Surface energy and density of states near the Fermi level in films with (11-20) faces

Below are surface energy and density of states near the Fermi level for 16 films with (11-20) faces. The values come from PBEsol calculations run in SIESTA.

| crystal | crystal structure | film | surface energy (J/m²) | DOS within 0.2 eV of the Fermi level (states/eV per atom) |
|---|---|---|---|---|
| CuAuSn2(11-20) | P-6m2 | 8.5 Å | 1.0 | 0.358 |
| TiTaC2(11-20) | R-3m | 9.3 Å | 4.0 | 0.369 |
| MoC(11-20) | WC type | 10.1 Å | 3.9 | 0.433 |
| Nb2CN(11-20) | R-3m | 9.4 Å | 3.0 | 0.487 |
| TiNiSi4(11-20) | R-3m | 3.6 Å | 1.7 | 0.494 |
| V2AlC(11-20) | P6_3/mmc | 5.8 Å | 3.3 | 0.589 |
| Ca2N(11-20) | R-3m | 5.3 Å | 1.1 | 0.593 |
| Li5Mg(11-20) | P-6m2 | 6.1 Å | 0.6 | 0.598 |
| CoPtO2(11-20) | R-3m | 5.6 Å | 2.0 | 0.687 |
| Y3Si2I(11-20) | P-3m1 | 6.2 Å | 1.3 | 0.942 |
| NiCu(11-20) | R-3m | 3.8 Å | 2.8 | 0.998 |
| Ni2SeS(11-20) | P-6m2 | 7.0 Å | 0.6 | 1.060 |
| MnFeNiPt(11-20) | R3m | 6.7 Å | 2.6 | 1.099 |
| CoNiPt(11-20) | P3m1 | 5.2 Å | 2.6 | 1.251 |
| RhRu(11-20) | WC type | 6.7 Å | 3.4 | 1.497 |
| Y(11-20) | hcp | 7.2 Å | 1.2 | 1.836 |

Across these crystals, surface energy does not follow density of states near the Fermi level in any clear way. The density of states near the Fermi level of V2AlC(11-20) (0.589 states/eV per atom) hardly differs from that of Li5Mg(11-20) (0.598 states/eV per atom). Their surface energy, at 3.3 J/m² and 0.6 J/m², differs a good deal. Of the crystals listed, 4 contain carbon. For them the surface energy averages 3.5 J/m². The remaining crystals average 1.7 J/m².